**Worked example with crystals of three elements and their maximum zone-centre phonon frequency without LO shift and Poisson's ratio**

We calculated the maximum zone-centre phonon frequency without LO shift and Poisson's ratio for 10 crystals of three elements and collected the results in the table below. The method was PET-OMat-S, and the program was UPET.

| crystal | structure | max. phonon at Γ, no LO shift (cm⁻¹) | Poisson's ratio |
|---|---|---|---|
| NbRuMo2 | Heusler | 205.82 | 0.336 |
| FeCo2Pd2 | C2/m | 254.28 | 0.344 |
| Al2PtRh | C2/m | 319.69 | 0.348 |
| YInN2 | Pm | 545.07 | 0.268 |
| NaGaS2 | I4/mcm | 373.58 | 0.311 |
| Ta2NbC3 | P-3m1 | 622.71 | 0.260 |
| HfZnPd6 | P4/mmm | 197.84 | 0.344 |
| Nb2RuC | P6_3/mmc | 623.71 | 0.328 |
| Al2Ni2Cu3 | R3m | 342.99 | 0.334 |
| SiGePb | C2/m | 387.04 | 0.309 |

Next we compared the maximum zone-centre phonon frequency without LO shift with the Poisson's ratio. Crystals with a higher maximum zone-centre phonon frequency without LO shift mostly had a lower Poisson's ratio, though not in every case. The trend did not hold for every pair. Al2PtRh had the higher maximum zone-centre phonon frequency without LO shift (319.69 cm⁻¹ against 205.82 cm⁻¹), yet its Poisson's ratio (0.348) was higher than that of NbRuMo2 (0.336). The tendency did not hold for Nb2RuC and YInN2 either. Although Nb2RuC had a higher maximum zone-centre phonon frequency without LO shift (623.71 cm⁻¹, compared with 545.07 cm⁻¹ for YInN2), its Poisson's ratio (0.328) was higher than that of YInN2 (0.268). Two crystals with nearly equal maximum zone-centre phonon frequency without LO shift were Ta2NbC3 and Nb2RuC (622.71 cm⁻¹ and 623.71 cm⁻¹). Even so, the Poisson's ratio of Ta2NbC3 was 0.260 and that of Nb2RuC was 0.328. Of all the crystals, Nb2RuC had the highest maximum zone-centre phonon frequency without LO shift (623.71 cm⁻¹), while HfZnPd6 had the lowest (197.84 cm⁻¹). It was also useful to average by group. For the 3 crystals that contain niobium, the mean maximum zone-centre phonon frequency without LO shift came to 484.08 cm⁻¹, compared with 345.78 cm⁻¹ for the remaining crystals.